Table of minimum direct gap and lattice parameter a for crystals of space group Pm

We calculated minimum direct gap and lattice parameter a for 12 crystals of space group Pm. The method was PBE+D3(BJ). The program was GPAW. The results are listed below.

\begin{tabular}{lrr}
\hline
crystal & minimum direct gap (eV) & a (Å) \\
\hline
PtSnSeS3 & 0.841 & 5.337 \\
WMo3Se2S6 & 1.301 & 5.504 \\
TaReS4 & 1.374 & 5.507 \\
W3MoSe3S5 & 1.177 & 5.534 \\
Mo4Se7S & 1.042 & 5.643 \\
LaVAs2Cl2 & 0.659 & 5.645 \\
TaGaAs2Br2 & 0.762 & 5.853 \\
Sn2Se3S & 0.735 & 5.952 \\
LuVAs2Cl2 & 0.573 & 6.137 \\
SnSeS & 0.858 & 6.486 \\
Ga2In2TeSe3 & 0.291 & 6.871 \\
Sb2As2Te5Se & 0.267 & 7.110 \\
\hline
\end{tabular}

The lattice parameter a ranges from 5.337 Å for PtSnSeS3 to 7.110 Å for Sb2As2Te5Se. Where the minimum direct gap is larger, the lattice parameter a is usually smaller. Compare SnSeS with LaVAs2Cl2. The minimum direct gap of SnSeS, 0.858 eV, is larger than the 0.659 eV of LaVAs2Cl2. The lattice parameter a of SnSeS, 6.486 Å, is larger than the 5.645 Å of LaVAs2Cl2. This goes against the tendency. W3MoSe3S5 and PtSnSeS3 are a further exception. W3MoSe3S5 has the larger minimum direct gap, at 1.177 eV against 0.841 eV. Its lattice parameter a is still larger, at 5.534 Å against 5.337 Å.